Crystals that contain oxygen, with calculated formation energy and effective hole mass

Using Quantum ESPRESSO 7.5 and PBE, the formation energy and effective hole mass were calculated for 16 crystals that contain oxygen. The results are tabulated below.

```
crystal              structure  formation energy (eV/atom)  hole mass (mₑ)
SnC2O6                    C222                      −0.798             2.4
Ga3In3WO12                  R3                      −1.715             4.4
SiGe2SnO8                   P3                      −1.747             2.8
AlGa4In3O12              P-3m1                      −1.787             1.8
MgGe2O5                   Cmcm                      −1.854             2.2
Li2WGeO6                   R-3                      −1.986             2.3
Li2MgSi2O6                 R-3                      −2.376             2.8
BaSrLi8B4O12              Cmmm                      −2.421             2.4
Li2TiWO6                    R3                      −2.469             1.9
LaCrO3        cubic perovskite                      −2.715             1.8
KLaTi2O6                  Amm2                      −3.035             1.3
YAlO3         cubic perovskite                      −3.168             0.8
YScTa2O8                    C2                      −3.181             2.1
LaLuO3        cubic perovskite                      −3.202             0.7
SrHfO3                  P4/mbm                      −3.372             1.3
YScO3                     R-3c                      −3.456             0.8
```

The highest formation energy in the table belongs to SnC2O6 (−0.798 eV/atom), and the lowest to YScO3 (−3.456 eV/atom). In general, the effective hole mass rises with the formation energy, though not in every case. One departure concerns AlGa4In3O12 and BaSrLi8B4O12. The formation energy is −1.787 eV/atom for AlGa4In3O12 and −2.421 eV/atom for BaSrLi8B4O12, while the effective hole mass is 1.8 mₑ and 2.4 mₑ respectively, so the effective hole mass of AlGa4In3O12 is smaller despite the higher formation energy. Another exception concerns LaCrO3 and YScTa2O8. Although the formation energy of LaCrO3 (−2.715 eV/atom) is higher than that of YScTa2O8 (−3.181 eV/atom), the effective hole mass of LaCrO3 (1.8 mₑ) is smaller than that of YScTa2O8 (2.1 mₑ). For Ga3In3WO12 the formation energy is −1.715 eV/atom and the effective hole mass 4.4 mₑ. For SiGe2SnO8 the values are −1.747 eV/atom and 2.8 mₑ, so only the effective hole mass differs appreciably. Averaged over the 3 crystals that contain yttrium, the formation energy is −3.268 eV/atom. The remaining crystals average −2.267 eV/atom. Calculations of this kind do not show whether all of these crystals can be made, and some of them exist only on paper.